Effective hole mass and band gap across crystals that contain tin

The table lists the effective hole mass and band gap of 10 crystals that contain tin, which we calculate with r2SCAN in GPAW. We use crystal structures that were previously relaxed with rev-vdW-DF2. The mean atomic mass is fixed by the formula and needs no calculation.

| crystal | structure | mean atomic mass (u) | hole mass (mₑ) | band gap (eV) |
|---|---|---|---|---|
| SnPbCl4 | P2/m | 78 | 1.266 | 2.5 |
| Sn2SeS | Pmc2_1 | 87 | 0.613 | 0.8 |
| Ge5Sn3Se5S3 | Pm | 76 | 0.379 | 0.8 |
| Zn2SnTe3 | P3m1 | 105 | 0.363 | 0.6 |
| GeSnSeS | Pm | 76 | 0.347 | 0.8 |
| PtSn3Se8 | C2/m | 99 | 0.323 | 0.6 |
| GeSnTeSe | Pmc2_1 | 99 | 0.307 | 0.5 |
| Sn2Pb2Se3S | Pm | 115 | 0.189 | 0.6 |
| Sn4Te2SeS | Pm | 105 | 0.176 | 0.5 |
| SnSe | Cmcm | 99 | 0.097 | 0.4 |

A larger band gap largely goes together with a larger effective hole mass, though not for every pair of crystals. Compared with Zn2SnTe3, GeSnSeS has a larger band gap (0.8 eV against 0.6 eV) but a smaller effective hole mass (0.347 mₑ against 0.363 mₑ), contrary to the trend. The effective hole mass ranges from 0.097 mₑ for SnSe to 1.266 mₑ for SnPbCl4.